The table lists the net spin moments per atom of 11 crystals that contain lanthanum, calculated with HSE06 in the unnamed plane-wave code. The crystal structures were relaxed beforehand with PBEsol. No calculation is needed for the mean atomic mass, which is determined by the formula.

| crystal | structure | mean atomic mass (u) | net moment per atom (μB) |
|---|---|---|---|
| LaCrBiO | P4/nmm | 103.97 | 1.000 |
| LaMnGe | P4/nmm | 88.83 | 1.269 |
| LaNd3S4 | Pm-3m | 87.48 | 1.173 |
| LaNdS2 | P4/mmm | 86.82 | 0.793 |
| LaCrSbO | P4/nmm | 82.17 | 1.000 |
| La2TiBiO6 | R3 | 63.07 | 0.100 |
| LaFe2PbO6 | R32 | 55.38 | 0.900 |
| La2MnZnO6 | R-3 | 49.41 | 0.300 |
| CaLa2MnO6 | R-3 | 46.88 | 0.300 |
| La2MgMnO6 | R-3 | 45.31 | 0.300 |
| LaAl2FeO6 | I-42m | 34.47 | 0.500 |

The net spin moment per atom ranges from 0.100 μB for La2TiBiO6 to 1.269 μB for LaMnGe. The net spin moment per atom and the mean atomic mass tend to go up and down together across the table. The tendency does not hold for La2TiBiO6 and LaAl2FeO6. Although La2TiBiO6 has a higher mean atomic mass (63.07 u, against 34.47 u for LaAl2FeO6), its net spin moment per atom of 0.100 μB is smaller than the 0.500 μB of LaAl2FeO6. Averaged over the 8 crystals that contain oxygen, the net spin moment per atom is 0.550 μB, compared with 1.078 μB for the others.